We calculated change in volume per atom and distance to the site's neighbours for 15 point defects in crystals that contain sulfur with PBEsol, using VASP 6.6.1. The table gives the results.

| crystal | crystal structure | defect | change in volume (%) | mean distance to neighbours (Å) |
|---|---|---|---|---|
| Mg7CdTe2S6 | P3m1 | 14.3% Au | −1.36 | 2.61 |
| Sn3Pb4Se5S2 | Imm2 | Al-doped, cell of 28 atoms | −1.45 | 2.66 |
| LuVS4 | I4_1/amd | Mo-doped, cell of 36 atoms | 0.66 | 2.18 |
| Ni3Pb2S2 | R-3m | Mg-doped, cell of 28 atoms | 2.42 | 2.35 |
| ZnIn4CdS8 | I-4m2 | Pb-doped, cell of 28 atoms | 1.57 | 2.75 |
| Cu2HgSnS4 | I-42m | Pb-doped, cell of 32 atoms | 1.04 | 2.58 |
| Hg2SeS | P3m1 | Ga-doped, cell of 36 atoms | −0.68 | 2.34 |
| Cd3Se2S | P3m1 | 8.33% Br | 1.76 | 2.86 |
| Cd6Te2Se3S | P3m1 | 5.56% Ga | −0.23 | 2.58 |
| Ti3NiS6 | R-3 | 8.33% Pt | 0.91 | 2.42 |
| PbS | rock salt | Al-doped, cell of 32 atoms | −0.67 | 2.74 |
| ZnCu2GeS4 | I-4 | Si-doped, cell of 32 atoms | −0.83 | 2.16 |
| Hg4SeS3 | P-43m | P-doped, cell of 32 atoms | −0.36 | 2.45 |
| Y4Sb2S3 | P-6m2 | 25% Ge | −1.06 | 2.98 |
| CdS2 | Pa-3 | 12.5% Cl | 1.91 | 2.67 |

Of the crystals listed, Mg-doped Ni3Pb2S2 has the largest change in volume per atom (2.42 %) and Al-doped Sn3Pb4Se5S2 the smallest change in volume per atom (−1.45 %). There is no evident relation between the distance to the site's neighbours and the change in volume per atom among the crystals listed. Mg7CdTe2S6 with 14.3% Au and Pb-doped Cu2HgSnS4 match closely in distance to the site's neighbours, at 2.61 Å and 2.58 Å, while their change in volume per atom values, −1.36 % and 1.04 %, are clearly apart.